Calculated interlayer binding energy, layer spacing, minimum direct gap and mean nearest-neighbour distance for 18 sheets that contain tellurium are tabulated here. Method: PBE+D3(BJ), program: GPAW.

```
crystal,form,binding energy of the two layers (J/m²),layer spacing (Å),minimum direct gap (eV),mean nearest-neighbour distance (Å)
Al2TeSe,"parallel, Se over Te",0.1842,9.0004,1.750,2.550
BiSbTeSe2,"turned 180°, Se over Sb",0.3886,9.8242,0.634,2.897
ScInTe2S,"parallel, S over In",0.3524,9.4796,1.036,2.750
Ga2TeSe,"turned 180°, Se over Ga",0.2968,8.1601,0.958,2.518
MoTeSe,"parallel, Se over Te",0.3648,7.2862,0.834,2.595
GaTe,"turned 180°, Te over a hollow",0.3095,8.2311,1.243,2.565
InTe,"turned 180°, Te over In",0.2967,8.7884,1.149,2.815
GaInTeSe,"turned 180°, Te over In",0.2975,8.3781,1.161,2.643
In2TeSe,"parallel, Se over a hollow",0.3023,8.5176,0.908,2.747
WTeS,"turned 180°, S over a hollow",0.5318,6.5760,0.553,2.523
Y2Te2Se,"parallel, Te over Y",0.3338,10.2094,1.288,2.960
WTeSe,"turned 180°, Se over a hollow",0.5196,6.7662,0.969,2.603
BiSbTe3,"parallel, Te over Sb",0.3853,10.4346,0.601,3.048
PtTeSe,"turned 180°, Te over Se",0.2889,6.4260,0.644,2.594
Sb2Te2Se,"turned 180°, Se over Sb",0.4264,9.9509,0.454,2.944
ScBiTeSe2,"turned 180°, Te over Sc",0.3629,9.7761,0.379,2.826
Bi2TeSe2,"parallel, Se over Se",0.2168,10.8142,1.042,2.939
Bi2Te3,"turned 180°, Te over Bi",0.4154,10.3492,0.666,3.092
```

- The layer spacing and the mean nearest-neighbour distance tend to rise together, with some exceptions.
- The comparison between Al2TeSe and WTeSe breaks the pattern. The layer spacing is 9.0004 Å for Al2TeSe and 6.7662 Å for WTeSe, but the mean nearest-neighbour distance of Al2TeSe, 2.550 Å, is smaller than the 2.603 Å found for WTeSe.
- Mean layer spacing: 10.2397 Å for the 5 crystals that contain bismuth, 8.2900 Å for the rest.